**A table of linear thermal expansion coefficient at 300 K, mean nearest-neighbour distance and entropy at 298 K for crystals that contain magnesium**

For each of 7 crystals that contain magnesium, the table shows the linear thermal expansion coefficient at 300 K, mean nearest-neighbour distance and entropy at 298 K. These are calculated values (PBEsol, VASP 6.6.1).

| crystal | structure | linear thermal expansion at 300 K (×10⁻⁶/K) | mean nearest-neighbour distance (Å) | entropy at 298 K (J/(K·mol of atoms)) |
|---|---|---|---|---|
| NaMg5 | P-62m | 26.8 | 3.199 | 34 |
| K4Mg4Sb3P | I4mm | 22.1 | 3.006 | 38 |
| MgCd3Te4 | Cm | 3.4 | 2.800 | 46 |
| Mg2PI | R-3m | 21.4 | 2.730 | 34 |
| MgNiAs | half-Heusler | 15.4 | 2.477 | 31 |
| MgHf2B6 | R-3m | 5.5 | 2.023 | 13 |
| Mg2RuH6 | Fm-3m | 20.9 | 1.819 | 12 |

As a rule, a larger mean nearest-neighbour distance comes with a higher entropy at 298 K here, with some exceptions. NaMg5 and MgCd3Te4 run the other way. The mean nearest-neighbour distance of NaMg5, at 3.199 Å, is larger than the 2.800 Å of MgCd3Te4, yet the entropy at 298 K of NaMg5 is lower, at 34 J/(K·mol of atoms) against 46 J/(K·mol of atoms). NaMg5 has the largest mean nearest-neighbour distance in the table, at 3.199 Å. Mg2RuH6 has the smallest mean nearest-neighbour distance, at 1.819 Å.